# Table of band gaps for crystals that contain selenium

I ran G0W0@PBE calculations in VASP for 8 crystals that contain selenium. The table gives their band gaps. The crystal structures had been relaxed beforehand with PBEsol, a different method from the one used here. Mean atomic mass needs no calculation here. The formula alone gives it.

```
crystal     structure  band gap (eV)  mean atomic mass (u)
Ga2In2SeS3         Pm          1.813                  68.0
CsKMgSe2        P-4m2          2.933                  70.9
Be4Te3Se        P-4m2          2.778                  62.2
SrLi4Se2I2     P4/mmm          3.851                  58.6
Zn3SeS2          P3m1          2.703                  56.5
NaSbTeSe         P3m1          0.585                  87.8
CaLi4Se2I2     P4/mmm          4.559                  53.3
RuSe2            Pnnm          0.588                  86.3
```

The band gap ranges from 0.585 eV for NaSbTeSe to 4.559 eV for CaLi4Se2I2. Crystals with a larger band gap mostly have a lower mean atomic mass. It is a tendency, not a strict rule. Compare CsKMgSe2 with Zn3SeS2. CsKMgSe2 has the larger band gap of the two, 2.933 eV against 2.703 eV. Its mean atomic mass is still higher, 70.9 u against 56.5 u.